**Log entry: volume per atom and density of states near the Fermi level of crystals that contain nickel**

The numbers in this table are calculated, not measured: volume per atom and density of states near the Fermi level for 16 crystals that contain nickel, from r2SCAN runs in VASP 6.6.1. For the mean atomic mass, the formula is all we need, so it isn't a result of the calculations.

| crystal | structure | volume per atom (Å³) | mean atomic mass (u) | DOS within 0.2 eV of the Fermi level (states/eV per atom) |
|---|---|---|---|---|
| Al2Ni5Pt | I4/mmm | 11.71 | 68 | 0.5 |
| In3Ni3Sn2 | Pm | 18.89 | 95 | 0.4 |
| Al4NiCuPt2 | Cmmm | 13.37 | 78 | 0.3 |
| Al2NiRh | Heusler | 12.60 | 54 | 0.6 |
| AlNi | Cmcm | 12.23 | 43 | 0.4 |
| Ni3Sn2Bi2 | Cm | 19.34 | 119 | 0.4 |
| AlGaNi2 | Heusler | 11.79 | 54 | 0.4 |
| CoNi2PdSi4 | Pm | 12.51 | 49 | 0.2 |
| Ni3Te4 | C2/m | 20.34 | 98 | 0.6 |
| Al2NiCu4Ag | R3m | 12.64 | 59 | 0.3 |
| NiAu2Sn | F-43m | 16.82 | 143 | 0.5 |
| NiBiO3 | cubic perovskite | 10.82 | 63 | 0.2 |
| NiCu | R-3m | 10.87 | 61 | 0.8 |
| CoNiPt2Ge4 | Pm | 14.71 | 100 | 0.4 |
| HfCoNiSi2 | Cccm | 13.16 | 70 | 0.5 |
| Al4NiPt2Ir | Cmmm | 13.50 | 94 | 0.3 |

Of all crystals in the table, Ni3Te4 has the largest volume per atom (20.34 Å³) and NiBiO3 the smallest volume per atom (10.82 Å³). In most cases the crystal with the larger volume per atom also has the higher mean atomic mass. Compare CoNi2PdSi4 with NiBiO3: volume per atom is 12.51 Å³ and 10.82 Å³, mean atomic mass is 49 u and 63 u. So CoNi2PdSi4 has the larger volume per atom but the lower mean atomic mass. Among the crystals, 3 contain tin. Their mean volume per atom is 18.35 Å³, against 13.10 Å³ for the remaining ones.